We compute the longitudinal speed of sound, volume per atom and density of 15 crystals of space group P-43m with SevenNet-0, using SevenNet, and collect the results in the table below. The mean atomic mass column reflects the composition only and is not a result of the calculations.

```
crystal	longitudinal speed of sound (km/s)	volume per atom (Å³)	density (g/cm³)	mean atomic mass (u)
Na3Li4AgS4	4.78	19.6	2.35	28
Al4AsP3	7.02	21.5	2.67	34
Al3InP4	6.45	22.1	3.00	40
BeCu3S4	5.58	17.0	4.01	41
AlIn3P4	4.89	24.9	4.13	62
ZnCd3S4	4.22	24.6	4.47	66
SiGe7	3.94	23.2	4.81	67
GeC7	10.46	6.8	4.82	20
Zn4Se3S	4.38	22.8	4.84	66
Zn4SO3	5.44	14.1	5.02	43
Be4Te3O	4.21	17.5	5.16	54
Ge3Sn5	3.26	31.8	5.30	101
GaIn3Sb4	3.15	34.9	5.36	113
V4Fe4BiSb3	3.94	16.7	8.28	83
Ti4NiPt3Ge4	4.30	17.3	9.02	94
```

The table spans longitudinal speed of sound values between 3.15 km/s, for GaIn3Sb4, and 10.46 km/s, for GeC7. A higher mean atomic mass mostly goes with a lower longitudinal speed of sound in this set. Compared with Na3Li4AgS4, BeCu3S4 has a higher mean atomic mass (41 u against 28 u), yet a higher longitudinal speed of sound (5.58 km/s against 4.78 km/s), contrary to the trend.